Below are 19 crystals that contain manganese. Their elastic constant C44, density and Debye temperature come from PET-OMat-S calculations carried out in UPET 0.3.1.

| crystal | C44 (GPa) | density (g/cm³) | elastic Debye temperature (K) |
|---|---|---|---|
| MnCoB2 (I-4m2) | 174.8 | 7.01 | 751.34 |
| MnCoNiPt (P4/mmm) | 120.1 | 12.16 | 387.90 |
| MnCo2Ni4Pd (P-4m2) | 116.8 | 9.19 | 433.84 |
| MnFe2Co (P-6m2) | 111.0 | 9.13 | 566.46 |
| Mn2Cr2C (P4/mmm) | 99.0 | 7.05 | 639.58 |
| BaCaMn2O6 (P4/mmm) | 83.2 | 5.34 | 515.86 |
| TiMn6Al3As3 (P-6m2) | 80.0 | 6.24 | 521.62 |
| MnPtO3 (R3c) | 78.9 | 8.60 | 379.67 |
| YTa3Mn3Ge6 (P6mm) | 76.7 | 9.38 | 375.82 |
| MnCoNi2 (P3m1) | 71.6 | 8.90 | 472.51 |
| MnAl3 (Cu3Au type) | 67.5 | 3.90 | 535.03 |
| MnAl2 (P4/mmm) | 65.2 | 3.77 | 556.90 |
| LaMn4In8 (I4/mmm) | 46.5 | 8.45 | 292.26 |
| LaMnBiAs (I4/mmm) | 38.5 | 7.91 | 250.16 |
| MnFe4CoPt2 (P-6m2) | 37.9 | 11.83 | 316.67 |
| Mn6Ni2CN (P4/mmm) | 36.2 | 6.87 | 375.73 |
| KMnO2 (I-42d) | 23.7 | 3.29 | 332.98 |
| Mn3ZnTe4 (P-43m) | 18.8 | 4.86 | 176.72 |
| MnPtTe2 (P-3m1) | 13.9 | 9.43 | 147.54 |

Comparing any two crystals, the one with the higher Debye temperature usually has the higher elastic constant C44 too. MnAl2 and MnCoNiPt go against this tendency: MnAl2 has the higher Debye temperature (556.90 K against 387.90 K), yet its elastic constant C44, 65.2 GPa, is lower than that of MnCoNiPt, 120.1 GPa.